## Computed band gaps for crystals that contain indium

Below: band gaps for 18 crystals that contain indium, as calculated with HSE06 in VASP 6.6.1. Before these runs, the structures had been relaxed using PBEsol. The column for mean atomic mass came from the chemical formula alone, not from any calculation. Whether every one of these crystals can actually be made was not settled by the calculations, and some are known only on paper.

| crystal | structure | mean atomic mass (u) | band gap (eV) |
|---|---|---|---|
| InBiSb2 | P-4m2 | 141.8 | 0.0 |
| NaIn3Sb2Te2 | P-4m2 | 108.3 | 0.9 |
| InSnBr3 | Pnma | 94.6 | 2.5 |
| Cs2InAgBr5Cl | I4mm | 92.3 | 1.3 |
| AlGa2InSb2As2 | Pm | 84.3 | 0.9 |
| Y2GaInSe6 | P-6m2 | 83.6 | 0.3 |
| YInSeS | R3m | 78.7 | 1.2 |
| In6AsP5 | Pm | 76.6 | 1.3 |
| Ga2In3As2P3 | Imm2 | 72.7 | 1.2 |
| InCo3SnS2 | R-3m | 67.8 | 0.9 |
| ScIn2N3 | P-3m1 | 52.8 | 2.3 |
| LiInW2O8 | P2 | 51.5 | 4.5 |
| ScAlIn2N4 | R3m | 44.7 | 2.8 |
| ScZnInO4 | R3m | 41.3 | 3.5 |
| Na3In2CoO6 | C2/m | 37.8 | 4.1 |
| Sc2AlInN4 | Pmmm | 36.0 | 2.0 |
| Al3In2BN6 | P1 | 33.8 | 3.5 |
| AlInBN3 | P2_1 | 32.4 | 3.6 |

At the top of the range for band gap stood LiInW2O8 with 4.5 eV, and at the bottom stood InBiSb2 with 0.0 eV. In most cases, a crystal with a higher mean atomic mass showed a smaller band gap. One case ran the other way: InSnBr3, with the higher mean atomic mass (94.6 u against 67.8 u for InCo3SnS2), had a band gap of 2.5 eV, larger than the 0.9 eV of InCo3SnS2. The 3 crystals that contain oxygen had a mean band gap of 4.0 eV. The others had a mean of 1.6 eV.